# Data on crystals that contain gallium: minimum direct gap and formation energy

The minimum direct gap and formation energy of the 12 crystals that contain gallium in the following table are calculated values, obtained with PBE as implemented in Quantum ESPRESSO 7.5.

| crystal | minimum direct gap (eV) | formation energy (eV/atom) |
|---|---|---|
| Sc2AlGaN4 (Pmm2) | 1.880 | -1.2285 |
| La3Al2GaO9 (P-3m1) | 3.619 | -3.0407 |
| Al3Ga2Sb4As (Imm2) | 0.457 | -0.1991 |
| Ga4GeO8 (C2/m) | 2.028 | -1.7587 |
| Ga3In2P5 (I-4m2) | 0.913 | -0.3314 |
| Al4GaSb5 (I-4) | 0.925 | -0.1710 |
| Ga3InN4 (Pm) | 0.835 | -0.2843 |
| Sc2AlGaIn2N6 (Pm) | 1.730 | -0.6602 |
| GaN (wurtzite) | 1.739 | -0.4604 |
| ScAlGa2N4 (R3m) | 1.999 | -0.7284 |
| AlGaTlP3 (Imm2) | 0.691 | -0.2534 |
| AlGa4As5 (Cm) | 0.459 | -0.3751 |

At one end of the range stands La3Al2GaO9, whose minimum direct gap of 3.619 eV is the largest in the table, and at the other end Al3Ga2Sb4As, with 0.457 eV. The formation energy and the minimum direct gap tend to move in opposite directions: where the formation energy is higher, the minimum direct gap is mostly smaller. This is not without exceptions. Al4GaSb5, whose formation energy of -0.1710 eV/atom is higher than that of AlGa4As5 (-0.3751 eV/atom), has a minimum direct gap of 0.925 eV, which is larger than the 0.459 eV of AlGa4As5.